The Young's modulus, bulk modulus and volume per atom of 10 crystals of 5 elements were calculated with PBEsol, using VASP, and are collected in the table.

```
crystal,Young's modulus (GPa),bulk modulus (GPa),volume per atom (Å³)
Sr3Ga3SiGe2H3 (R3),102.5,53.5,18.422
Mg2ZnCdSeS3 (Amm2),53.2,59.1,23.010
AlGaIn2As2P2 (Fmm2),91.4,68.9,23.987
NaLiAsPN4 (I-4),173.0,111.3,10.925
YScTaNbO8 (P2),102.2,112.3,11.975
BaSrTiSnO6 (Pmmm),252.0,166.9,13.002
YAl2Ga2InN6 (P1),200.3,169.2,12.487
BaSrZrTiO6 (F-43m),254.2,172.7,13.277
Zn2AlGa2InO8 (C2/m),207.8,175.8,10.747
MgZnAl2Ga2O8 (Imm2),234.5,189.3,9.964
```

Crystals with a higher Young's modulus mostly have a higher bulk modulus as well. The tendency does not hold for Sr3Ga3SiGe2H3 and AlGaIn2As2P2. Although Sr3Ga3SiGe2H3 has the higher Young's modulus of the two (102.5 GPa, 91.4 GPa), its bulk modulus of 53.5 GPa is lower than the 68.9 GPa of AlGaIn2As2P2.

The tendency also fails for BaSrTiSnO6 and Zn2AlGa2InO8. Although BaSrTiSnO6 has the higher Young's modulus of the two (252.0 GPa, against 207.8 GPa for Zn2AlGa2InO8), its bulk modulus is lower: 166.9 GPa as opposed to 175.8 GPa. With almost equal Young's moduli, 102.5 GPa for Sr3Ga3SiGe2H3 and 102.2 GPa for YScTaNbO8, the two still differ clearly in bulk modulus (53.5 GPa, 112.3 GPa).